# Density of states near the Fermi level, Fermi velocity and volume per atom of crystals that contain tin

We report here the density of states near the Fermi level, Fermi velocity and volume per atom of 8 crystals that contain tin, as calculated at the vdW-DF-cx level in VASP 6.6.1.

| crystal | structure | DOS within 0.2 eV of the Fermi level (states/eV per atom) | mean Fermi velocity (×10⁵ m/s) | volume per atom (Å³) |
|---|---|---|---|---|
| Cu3Sn | I4/mmm | 0.243 | 9.773 | 14.0 |
| ZnSnN2 | P-6m2 | 0.263 | 2.863 | 14.7 |
| Ag2AuSn | P-6m2 | 0.286 | 11.540 | 18.9 |
| InNi2Sn | Heusler | 0.319 | 8.132 | 15.3 |
| CuSn | R-3m | 0.361 | 12.237 | 18.4 |
| AgPd2Sn | P-6m2 | 0.362 | 6.653 | 19.1 |
| AgAu2Sn | P-6m2 | 0.464 | 8.173 | 21.3 |
| SnSb | zinc blende | 1.046 | 4.557 | 39.3 |

At 1.046 states/eV per atom, the density of states near the Fermi level of SnSb is the highest in the set. The lowest value, 0.243 states/eV per atom, belongs to Cu3Sn. A higher density of states near the Fermi level is, on the whole, accompanied by a larger volume per atom. InNi2Sn and Ag2AuSn depart from this pattern: with 0.319 states/eV per atom against 0.286 states/eV per atom, InNi2Sn has the higher density of states near the Fermi level, yet its volume per atom of 15.3 Å³ is smaller than the 18.9 Å³ found for Ag2AuSn.